**Calculated minimum direct gaps across crystals that contain lithium**

For 8 crystals that contain lithium, we calculated minimum direct gaps with PBE as implemented in Quantum ESPRESSO, and the results are collected below. For the structures, we relied on a prior relaxation with LDA. Unlike the other columns, the mean atomic mass needs no calculation, since the formula fixes it.

| crystal | structure | mean atomic mass (u) | minimum direct gap (eV) |
|---|---|---|---|
| NaLiTaNbO6 | R3 | 40 | 3.35 |
| KLiTaNbO6 | R3 | 42 | 2.90 |
| Li2TaSbO6 | R3 | 41 | 3.74 |
| SrLi2GeS4 | I-42m | 38 | 2.07 |
| Li3N | P6_3/mmc | 9 | 2.21 |
| Li7TaS6 | R3 | 30 | 1.32 |
| Li7TaO6 | R3 | 23 | 4.87 |
| Li7TaSe6 | R3 | 50 | 0.80 |

For the minimum direct gap, the extremes are Li7TaO6 (4.87 eV) and Li7TaSe6 (0.80 eV). There is no obvious pattern linking the minimum direct gap to the mean atomic mass in these results. The 4 crystals that contain oxygen have a mean minimum direct gap of 3.71 eV, and the others one of 1.60 eV.